The table below lists the formation energy, maximum zone-centre phonon frequency without LO shift and elastic constant C44 of 8 crystals of space group R-3m that contain oxygen, all of which I calculated with MACE-MPA-0 in MACE.

| crystal | formation energy (eV/atom) | max. phonon at Γ, no LO shift (cm⁻¹) | C44 (GPa) |
|---|---|---|---|
| LiPO2 | -1.131 | 496.06 | 19.96 |
| Mg3Zn2O5 | -2.275 | 565.16 | 65.18 |
| LiSbO2 | -1.404 | 378.39 | 30.74 |
| Na3AgO2 | -0.946 | 467.50 | 0.27 |
| Ti3NO3 | -2.545 | 584.07 | 47.80 |
| LiAsO2 | -1.312 | 422.06 | 22.38 |
| Li7AgO4 | -1.445 | 796.15 | 7.66 |
| Zr2HfNb2O10 | -3.087 | 543.28 | 151.63 |

Where one crystal has a higher formation energy than another, its elastic constant C44 is usually lower. The tendency does not hold for LiAsO2 and Li7AgO4: with -1.312 eV/atom the formation energy of LiAsO2 is higher than the -1.445 eV/atom of Li7AgO4, while the elastic constant C44 of LiAsO2, 22.38 GPa, is higher than that of Li7AgO4, 7.66 GPa.